I ran PET-OMAD-S calculations in UPET for 10 films that contain indium and collected their mean nearest-neighbour distance and surface energy in the table below.

```json
[
  {"crystal": "KInS2(110)", "crystal structure": "I-42d", "film": "5.1 Å", "mean nearest-neighbour distance (Å)": 2.62, "surface energy (J/m²)": 0.2},
  {"crystal": "GaInS3(11-20)", "crystal structure": "R3c", "film": "12.7 Å", "mean nearest-neighbour distance (Å)": 2.29, "surface energy (J/m²)": 0.2},
  {"crystal": "InBi(001)", "crystal structure": "P4/nmm", "film": "4.9 Å", "mean nearest-neighbour distance (Å)": 3.05, "surface energy (J/m²)": 0.3},
  {"crystal": "In3SbPN(11-20)", "crystal structure": "P3m1", "film": "4.0 Å", "mean nearest-neighbour distance (Å)": 2.33, "surface energy (J/m²)": 0.3},
  {"crystal": "Ga2InBiAs2(11-20)", "crystal structure": "P3m1", "film": "4.3 Å", "mean nearest-neighbour distance (Å)": 2.51, "surface energy (J/m²)": 0.3},
  {"crystal": "InAgS2(110)", "crystal structure": "I-42d", "film": "6.2 Å", "mean nearest-neighbour distance (Å)": 2.43, "surface energy (J/m²)": 0.4},
  {"crystal": "In5Sb2P3(11-20)", "crystal structure": "R3m", "film": "4.3 Å", "mean nearest-neighbour distance (Å)": 2.58, "surface energy (J/m²)": 0.4},
  {"crystal": "InAs(10-10)", "crystal structure": "wurtzite", "film": "7.4 Å", "mean nearest-neighbour distance (Å)": 2.60, "surface energy (J/m²)": 0.5},
  {"crystal": "InCuAg2(11-20)", "crystal structure": "P3m1", "film": "8.9 Å", "mean nearest-neighbour distance (Å)": 2.59, "surface energy (J/m²)": 0.7},
  {"crystal": "InP(110)", "crystal structure": "zinc blende", "film": "6.2 Å", "mean nearest-neighbour distance (Å)": 2.53, "surface energy (J/m²)": 0.7}
]
```

InBi(001) has the largest mean nearest-neighbour distance in the table, 3.05 Å, and GaInS3(11-20) has the smallest mean nearest-neighbour distance, 2.29 Å. I see no clear relation between mean nearest-neighbour distance and surface energy in this table. The mean nearest-neighbour distance is almost equal for KInS2(110) and InAs(10-10), 2.62 Å against 2.60 Å, yet the surface energy differs clearly, 0.2 J/m² against 0.5 J/m².